**Computed electron affinity, band gap and ionisation energy for films that contain tin**

The table lists the electron affinity, band gap and ionisation energy of 7 films that contain tin, calculated with PBEsol in GPAW. All values refer to crystal structures that had been relaxed with r2SCAN in an earlier step.

| crystal | crystal structure | film | electron affinity (eV) | band gap (eV) | ionisation energy (eV) |
|---|---|---|---|---|---|
| Si3Sn(010) | Fmm2 | 19.3 Å, H-capped | 3.944 | 0.3 | 4.3 |
| Si2Sn(100) | I-4m2 | 4.1 Å, H-capped | 3.333 | 1.4 | 4.7 |
| HfSnO4(110) | I4_1md | 7.2 Å | 5.555 | 2.2 | 7.8 |
| Cd2Sn3O8(100) | C2/m | 10.6 Å | 4.676 | 1.7 | 6.3 |
| Si3Ge2SnC2(11-20) | P3m1 | 3.6 Å | 3.954 | 1.0 | 5.0 |
| Si5Sn(010) | Imm2 | 17.8 Å, H-capped | 3.630 | 0.5 | 4.1 |
| SnS2(001) | Fd-3m | 5.2 Å | 4.519 | 1.2 | 5.7 |

The band gap ranges from 0.3 eV for Si3Sn(010) to 2.2 eV for HfSnO4(110). Ionisation energy and band gap are positively correlated in this set: crystals whose ionisation energy is higher mostly have a larger band gap. One exception concerns Si3Sn(010) and Si5Sn(010). The ionisation energy is higher for Si3Sn(010) (4.3 eV) than for Si5Sn(010) (4.1 eV), whereas the band gap is smaller for Si3Sn(010) (0.3 eV) than for Si5Sn(010) (0.5 eV). The 4 crystals that contain silicon have a mean band gap of 0.8 eV, compared with 1.7 eV for the others.